## Calculated density, maximum zone-centre phonon frequency without LO shift and volume per atom of crystals that contain gold

For 10 crystals that contain gold, the table reports the density, maximum zone-centre phonon frequency without LO shift and volume per atom as calculated with PET-OMat-S in UPET. The formula of each crystal fixes its mean atomic mass, so this column is not a calculated result.

```
crystal	structure	mean atomic mass (u)	density (g/cm³)	max. phonon at Γ, no LO shift (cm⁻¹)	volume per atom (Å³)
SrAu5	P6/mmm	178.7	13.545	160	21.912
ZnAu5	R32	175.0	16.588	144	17.522
Cu3Au3Sn2	Amm2	127.4	12.079	172	17.511
Ni2AuIr	Pmmm	126.6	15.533	228	13.539
In8AuSb	C222	123.7	7.420	122	27.689
AuGe2SbTe5	P3m1	122.4	7.229	165	28.127
Cu2Au3Pd2Si3	P2/m	101.5	10.674	357	15.791
Zn3Al5Au4	P-42m	93.2	8.255	287	18.757
AuO2	Fd-3m	76.3	7.489	467	16.924
Al4AgAu	Cccm	68.8	6.424	272	17.783
```

In most pairs of crystals, the one with the higher maximum zone-centre phonon frequency without LO shift has the lower mean atomic mass. Against the trend, the mean atomic mass of SrAu5 is higher than that of In8AuSb, 178.7 u against 123.7 u, although its maximum zone-centre phonon frequency without LO shift is higher, 160 cm⁻¹ against 122 cm⁻¹. Ni2AuIr and AuGe2SbTe5 also break the tendency. The maximum zone-centre phonon frequency without LO shift of Ni2AuIr is higher (228 cm⁻¹ against 165 cm⁻¹), but its mean atomic mass is higher, at 126.6 u against 122.4 u.